## Calculated mean nearest-neighbour distance and density across crystals that contain arsenic

The table lists the mean nearest-neighbour distance and density of 9 crystals that contain arsenic, which we calculate with MACE-MPA-0 in MACE 0.3.16. Unlike the other columns, the mean atomic mass depends only on the formula.

| crystal | mean nearest-neighbour distance (Å) | mean atomic mass (u) | density (g/cm³) |
|---|---|---|---|
| Ga2AsN (R3m) | 2.12 | 57.09 | 5.468 |
| Ga2InAs3 (Imm2) | 2.52 | 79.84 | 5.164 |
| In4Sb3As (Amm2) | 2.78 | 112.44 | 5.407 |
| Al2Ga2Sb3As (Pm) | 2.59 | 79.20 | 4.642 |
| Ga2AsN (Pmn2_1) | 2.10 | 57.09 | 5.539 |
| CoAs (Pnma) | 2.31 | 66.93 | 8.241 |
| In4As2PN (R3m) | 2.46 | 81.76 | 5.404 |
| Ga3As2N (Imm2) | 2.16 | 62.17 | 5.362 |
| Ga4AsPN2 (Pm) | 2.10 | 51.60 | 5.136 |

Crystals with a higher mean atomic mass mostly have a larger mean nearest-neighbour distance as well. An exception is In4As2PN, whose mean atomic mass of 81.76 u is higher than that of Al2Ga2Sb3As (79.20 u), while its mean nearest-neighbour distance, 2.46 Å, is smaller than that of Al2Ga2Sb3As, 2.59 Å.